### Calculated bulk modulus, Poisson's ratio and band gap for crystals of four elements

The bulk modulus, Poisson's ratio and band gap of 13 crystals of four elements follow. They were calculated with the unnamed plane-wave code, using LDA.

| crystal | structure | bulk modulus (GPa) | Poisson's ratio | band gap (eV) |
|---|---|---|---|---|
| MnCoRhGe | F-43m | 236.9 | 0.350 | 0.00 |
| Ge3SnSe2S6 | R-3m | 51.9 | 0.256 | 0.00 |
| CaCoNiSn2 | I-4m2 | 87.8 | 0.401 | 0.00 |
| Sn2Pb2Se3S | I4/mmm | 60.4 | 0.269 | 0.00 |
| GeSn3Se2S6 | C2/m | 46.0 | 0.244 | 0.16 |
| Zn6TeSe3S2 | P3m1 | 71.4 | 0.311 | 0.30 |
| Sc2AlInN4 | Pmmm | 223.3 | 0.220 | 0.72 |
| Mg6TeSe3S2 | P3m1 | 50.7 | 0.366 | 1.41 |
| MgZnIn4O8 | F-43m | 158.2 | 0.324 | 1.70 |
| SrCaSn2O6 | P4/mmm | 174.7 | 0.273 | 1.87 |
| AlGaIn2O6 | P-6m2 | 207.3 | 0.314 | 2.02 |
| ScAlGa2O6 | Cm | 173.6 | 0.312 | 3.45 |
| YSc2AlO6 | R3 | 195.6 | 0.314 | 4.41 |

No consistent relation between the bulk modulus and the Poisson's ratio appears in this set. The Poisson's ratio ranges from 0.220 for Sc2AlInN4 to 0.401 for CaCoNiSn2.